Using MACE-MPA-0 calculations run in MACE 0.3.16, the longitudinal speed of sound, mean nearest-neighbour distance and elastic constant C33 were determined for 14 crystals of space group P-6m2 that contain ruthenium. The results are shown below.

| crystal | longitudinal speed of sound (km/s) | mean nearest-neighbour distance (Å) | C33 (GPa) |
|---|---|---|---|
| Cu3Ru | 4.959 | 2.5709 | 249 |
| Ru7Si4 | 6.031 | 2.4171 | 283 |
| Co2CuRu | 5.575 | 2.5532 | 323 |
| Co2NiRu | 6.071 | 2.5139 | 371 |
| CuRu3 | 6.111 | 2.6439 | 411 |
| CoNiRu2 | 6.265 | 2.5642 | 448 |
| CuRu5 | 6.422 | 2.6449 | 459 |
| CoRu2Mo | 6.261 | 2.6004 | 495 |
| VRuN2 | 7.664 | 2.0848 | 511 |
| NiRu5 | 6.793 | 2.6176 | 514 |
| CoRu7 | 7.018 | 2.6264 | 579 |
| PtRu9 | 6.699 | 2.6532 | 592 |
| Ru6WMo | 6.514 | 2.6986 | 620 |
| IrRu7 | 6.947 | 2.6577 | 637 |

On the whole, the longitudinal speed of sound follows the elastic constant C33, with crystals of higher elastic constant C33 mostly showing a higher longitudinal speed of sound. The trend does not hold for every pair. For Ru6WMo the elastic constant C33 is 620 GPa, higher than the 511 GPa of VRuN2, but the longitudinal speed of sound of Ru6WMo is 6.514 km/s, which is lower than the 7.664 km/s found for VRuN2. Averaged over the 4 crystals that contain copper, the longitudinal speed of sound is 5.767 km/s, compared with 6.626 km/s for the others. Among all entries, the highest longitudinal speed of sound is found for VRuN2 and the lowest longitudinal speed of sound for Cu3Ru, with values of 7.664 km/s and 4.959 km/s respectively.